This table gives 7 crystals of space group Fm-3m that contain oxygen with their Young's modulus and lattice parameter a, calculated in SevenNet 0.13.0 with SevenNet-0.

| crystal | Young's modulus (GPa) | a (Å) |
|---|---|---|
| Ba2NbSnO6 | 150 | 8.43 |
| HfTiPb2O6 | 156 | 8.12 |
| Ba2TaRuO6 | 158 | 8.21 |
| CaV2O6 | 233 | 7.52 |
| CaNb2O6 | 236 | 7.99 |
| Sr2HfTiO6 | 238 | 8.08 |
| CaTa2O6 | 267 | 7.94 |

Crystals with a larger lattice parameter a mostly have a lower Young's modulus, with some exceptions. Sr2HfTiO6 and CaV2O6 go against this: Sr2HfTiO6 has the larger lattice parameter a (8.08 Å against 7.52 Å) but the higher Young's modulus (238 GPa against 233 GPa). Crystals that contain calcium (3 of them) average 7.82 Å in lattice parameter a. The others average 8.21 Å. Ba2NbSnO6 has the largest lattice parameter a at 8.43 Å. CaV2O6 has the smallest lattice parameter a at 7.52 Å. Down the group, lattice parameter a does not change in one direction: CaV2O6 7.52 Å, CaNb2O6 7.99 Å, CaTa2O6 7.94 Å.